Computed volume per atom and density of states near the Fermi level for crystals that contain magnesium

For 10 crystals that contain magnesium, the volume per atom and density of states near the Fermi level were calculated with rSCAN using VASP. The results are tabulated below.

```json
[
  {"crystal": "Lu2MgC2", "structure": "P-3m1", "volume per atom (Å³)": 15.048, "DOS within 0.2 eV of the Fermi level (states/eV per atom)": 0.0},
  {"crystal": "Mg3Sn", "structure": "Cu3Au type", "volume per atom (Å³)": 22.073, "DOS within 0.2 eV of the Fermi level (states/eV per atom)": 0.4},
  {"crystal": "MgSiAs2", "structure": "R-3m", "volume per atom (Å³)": 18.740, "DOS within 0.2 eV of the Fermi level (states/eV per atom)": 0.4},
  {"crystal": "MgScCu2", "structure": "Heusler", "volume per atom (Å³)": 15.947, "DOS within 0.2 eV of the Fermi level (states/eV per atom)": 0.6},
  {"crystal": "MgSc2C2", "structure": "P-3m1", "volume per atom (Å³)": 13.345, "DOS within 0.2 eV of the Fermi level (states/eV per atom)": 0.0},
  {"crystal": "LaMg", "structure": "CsCl type", "volume per atom (Å³)": 31.321, "DOS within 0.2 eV of the Fermi level (states/eV per atom)": 1.0},
  {"crystal": "MgInAg2", "structure": "Heusler", "volume per atom (Å³)": 18.702, "DOS within 0.2 eV of the Fermi level (states/eV per atom)": 0.2},
  {"crystal": "YMg", "structure": "CsCl type", "volume per atom (Å³)": 27.607, "DOS within 0.2 eV of the Fermi level (states/eV per atom)": 1.2},
  {"crystal": "Mg3P", "structure": "Cu3Au type", "volume per atom (Å³)": 18.572, "DOS within 0.2 eV of the Fermi level (states/eV per atom)": 0.4},
  {"crystal": "Mg3Bi", "structure": "Cu3Au type", "volume per atom (Å³)": 24.097, "DOS within 0.2 eV of the Fermi level (states/eV per atom)": 0.4}
]
```

A larger volume per atom tended to go with a higher density of states near the Fermi level. Against this, Mg3Sn had a larger volume per atom than MgScCu2 (22.073 Å³ and 15.947 Å³), while its density of states near the Fermi level was lower (0.4 states/eV per atom and 0.6 states/eV per atom).